For this report I calculated the substitution energy, distance to the site's neighbours and change in volume per atom of 10 mercury-doped crystals with PET-OMAD-S, using UPET 0.3.1, and the results are collected in the table.

```
crystal      crystal structure                                                               defect  substitution energy (eV)  mean distance to neighbours (Å)  change in volume (%)
ZnCu2SiTe4               I-42m                                           Hg-doped, cell of 32 atoms                     0.512                             2.80                  1.28
Ga3AgAs2Se2              P-4m2                                           Hg-doped, cell of 32 atoms                     0.176                             2.66                  1.09
AlCuTe2                  I-42d                                           Hg-doped, cell of 32 atoms                     0.792                             2.78                  0.98
Ga3InSb4                   R3m                                           Hg-doped, cell of 32 atoms                     0.710                             2.74                  0.90
Ta2Ga3                    P4/m                                           Hg-doped, cell of 30 atoms                     0.772                             2.88                  0.86
Mg2AgPd                   Cmmm  Hg-doped, +1.2% biaxial strain in the (110) plane, cell of 32 atoms                    -0.237                             3.07                  0.44
Al2CdSe4              I4_1/amd                                           Hg-doped, cell of 28 atoms                     0.698                             2.61                  0.17
InPt7                    Fm-3m                                           Hg-doped, cell of 32 atoms                     1.398                             2.81                  0.13
InMo6As                   Pm-3                                           Hg-doped, cell of 32 atoms                     0.509                             2.79                 -0.08
InAs                 rock salt                                           Hg-doped, cell of 32 atoms                     0.587                             2.83                 -0.10
```

At the top of the range for substitution energy is Hg-doped InPt7 with 1.398 eV, and at the bottom is Hg-doped Mg2AgPd with -0.237 eV. Comparing the change in volume per atom with the substitution energy, I did not see a consistent pattern in these crystals.

All defects I considered are neutral. Their energies refer to atoms exchanged with the pure elements.